Listed below are the volume per atom, band gap and density of 6 crystals that contain magnesium, as calculated with PBE in the unnamed plane-wave code.

| crystal | structure | volume per atom (Å³) | band gap (eV) | density (g/cm³) |
|---|---|---|---|---|
| Mg3CdS2 | P6/mmm | 38.18 | 0.0 | 1.8 |
| MgSe | WC type | 21.86 | 0.5 | 3.9 |
| MgS | WC type | 18.66 | 1.3 | 2.5 |
| MgSc2C2 | P4/mmm | 18.56 | 0.0 | 2.5 |
| Mg2BeS3 | P6mm | 17.46 | 0.0 | 2.4 |
| MgO | CsCl type | 9.41 | 2.3 | 3.6 |

A broad positive relation between density and band gap is seen: the crystals with a higher density mostly show a larger band gap. One deviation is seen for MgSe compared with MgS: the density is higher for MgSe (3.9 g/cm³) than for MgS (2.5 g/cm³), whereas the band gap of MgSe (0.5 eV) is smaller than that of MgS (1.3 eV).